The entries in the table are the substitution energy, change in volume per atom, maximum gap near the Fermi level and distance to the site's neighbours of 9 point defects in crystals that contain gallium, computed with r2SCAN+rVV10 in the unnamed plane-wave code.

```
crystal      crystal structure                      defect  substitution energy (eV)  change in volume (%)  max. gap near the Fermi level (eV)  mean distance to neighbours (Å)
Ga2In6As7P                  Pm  Zn-doped, cell of 32 atoms                      0.78                -0.274                                0.40                            2.455
Ga6P5N                      Cm  Zn-doped, cell of 36 atoms                      0.72                -0.259                                0.42                            2.135
GaP                zinc blende  Co-doped, cell of 54 atoms                      1.64                -0.625                                0.49                            2.257
Al3Ga4As5P2                R3m  In-doped, cell of 42 atoms                      0.39                 1.228                                1.23                            2.580
Ga3InP4                   Amm2  Mg-doped, cell of 32 atoms                      0.33                -0.518                                1.42                            2.454
Sc3Ga2InN6                  Cm   O-doped, cell of 24 atoms                     -2.17                 0.028                                1.79                            2.268
GaAlN2                    P3m1   C-doped, cell of 48 atoms                      4.08                 0.537                                2.37                            1.948
NbGa2SbO8                   Cm  Si-doped, cell of 48 atoms                     -0.58                -0.567                                2.41                            1.818
ScAlGaInO6                  R3  Si-doped, cell of 40 atoms                      3.29                 0.126                                3.60                            1.832
```

The maximum gap near the Fermi level and the distance to the site's neighbours run roughly against each other: a larger maximum gap near the Fermi level usually comes with a smaller distance to the site's neighbours. Mg-doped Ga3InP4 and Zn-doped Ga6P5N go against this trend. Mg-doped Ga3InP4 has the larger maximum gap near the Fermi level of the two (1.42 eV against 0.42 eV), yet its distance to the site's neighbours, 2.454 Å, is larger than that of Zn-doped Ga6P5N, 2.135 Å. If we separate the 5 crystals that contain phosphorus from the others, their mean maximum gap near the Fermi level is 0.79 eV against 2.54 eV. The maximum gap near the Fermi level ranges from 0.40 eV for Zn-doped Ga2In6As7P to 3.60 eV for Si-doped ScAlGaInO6.